# Computed maximum gap near the Fermi level and defect formation energy across point defects in crystals that contain lanthanum

All 17 point defects in crystals that contain lanthanum in the table were run with PBE in Quantum ESPRESSO, and the columns give maximum gap near the Fermi level and defect formation energy.

| crystal | crystal structure | defect | max. gap near the Fermi level (eV) | defect formation energy (eV) |
|---|---|---|---|---|
| LaSc3N4 | Cmmm | La vacancy, cell of 31 atoms | 0.55 | 6.175 |
| La3AgGeS7 | P6_3 | Ag-on-S antisite (site 2 of 3), cell of 24 atoms | 1.36 | 3.781 |
| La2Se2S | P-6m2 | La vacancy (3-fold site), cell of 34 atoms | 1.38 | 5.453 |
| KLaTe2 | R-3m | La-on-K antisite, cell of 28 atoms | 1.43 | 0.342 |
| La2ScAlO6 | R-3 | O vacancy, cell of 29 atoms | 2.04 | 6.101 |
| BaLaGaO4 | I4mm | O vacancy (next to 1 Ga), cell of 34 atoms | 2.13 | 4.549 |
| RbLaS2 | R-3m | La-on-Rb antisite, −2% biaxial strain in the (0001) plane, cell of 28 atoms | 2.20 | 0.481 |
| LaScNb2O8 | I-4 | O interstitial, cell of 25 atoms | 2.23 | 2.714 |
| LaYAl2O6 | R32 | O vacancy (5-fold site), cell of 39 atoms | 2.25 | 6.189 |
| LaGa2BiO6 | R3 | Ga vacancy (site 2 of 2), cell of 29 atoms | 2.29 | 6.529 |
| LaTaO4 | P2_1/c | O vacancy (site 3 of 4), cell of 23 atoms | 2.59 | 6.301 |
| La3YO6 | P3m1 | O vacancy (site 5 of 6), cell of 29 atoms | 2.88 | 6.271 |
| La2MgGeO6 | Pmm2 | O vacancy (site 1 of 5), cell of 29 atoms | 2.98 | 3.541 |
| LaYAlGaO6 | R3 | Ga-on-La antisite, cell of 40 atoms | 3.21 | 6.011 |
| LaCl3 | P6_3/m | Cl vacancy, cell of 23 atoms | 3.72 | 0.406 |
| LaYO3 | Cm | La vacancy, +4.5% biaxial strain in the (10-10) plane, cell of 29 atoms | 3.95 | 11.616 |
| LaY2ScO6 | R3 | Y-on-La antisite, cell of 40 atoms | 4.27 | −0.222 |

The Y-on-La antisite in LaY2ScO6 has the largest maximum gap near the Fermi level here (4.27 eV), and the La vacancy in LaSc3N4 the smallest (0.55 eV). For these crystals, knowing the maximum gap near the Fermi level tells you little about the defect formation energy.

All defects here are neutral, with energies given for atoms exchanged with the pure elements.